# Films with (11-20) faces: calculated surface energy, density of states near the Fermi level and mean nearest-neighbour distance

We report the surface energy, density of states near the Fermi level and mean nearest-neighbour distance of 11 films with (11-20) faces, calculated at the PBE level with the unnamed plane-wave code.

\begin{tabular}{lrrrrr}
\hline
crystal & crystal structure & film & surface energy (J/m²) & DOS within 0.2 eV of the Fermi level (states/eV per atom) & mean nearest-neighbour distance (Å) \\
\hline
TiWCN(11-20) & P3m1 & 7.3 Å & 2.97 & 0.6 & 2.074 \\
CoCu(11-20) & WC type & 7.5 Å & 1.94 & 1.1 & 2.396 \\
YNbBe2Si2(11-20) & P-3m1 & 5.6 Å & 1.76 & 0.6 & 2.405 \\
Al2Ni3Cu3(11-20) & R-3m & 4.1 Å & 1.63 & 0.8 & 2.436 \\
Si5C3(11-20) & R3m & 7.9 Å & 1.39 & 0.3 & 1.854 \\
CuAu(11-20) & WC type & 5.7 Å & 0.97 & 0.4 & 2.576 \\
BaCaGa4P4(11-20) & P-3m1 & 5.9 Å & 0.76 & 0.4 & 2.477 \\
BaSi2(11-20) & CdI2 type & 6.1 Å & 0.54 & 0.6 & 2.773 \\
CuBi(11-20) & NiAs type & 4.4 Å & 0.44 & 0.3 & 2.613 \\
Cu2TeSe(11-20) & P-6m2 & 10.1 Å & 0.21 & 0.6 & 2.469 \\
Ba2N(11-20) & R-3m & 8.1 Å & 0.17 & 0.4 & 2.515 \\
\hline
\end{tabular}

Of the crystals considered, TiWCN(11-20) has the highest surface energy, at 2.97 J/m², whereas Ba2N(11-20) has the lowest, at 0.17 J/m². In broad terms, the surface energy tends to be lower where the mean nearest-neighbour distance is larger. Comparing CuAu(11-20) with Cu2TeSe(11-20) illustrates a departure from the trend. With a mean nearest-neighbour distance of 2.576 Å against 2.469 Å, CuAu(11-20) might be expected to follow the pattern, yet its surface energy of 0.97 J/m² is higher than the 0.21 J/m² found for Cu2TeSe(11-20). Al2Ni3Cu3(11-20) and Cu2TeSe(11-20) have nearly the same mean nearest-neighbour distance (2.436 Å and 2.469 Å) but clearly different values of the surface energy (1.63 J/m² and 0.21 J/m²).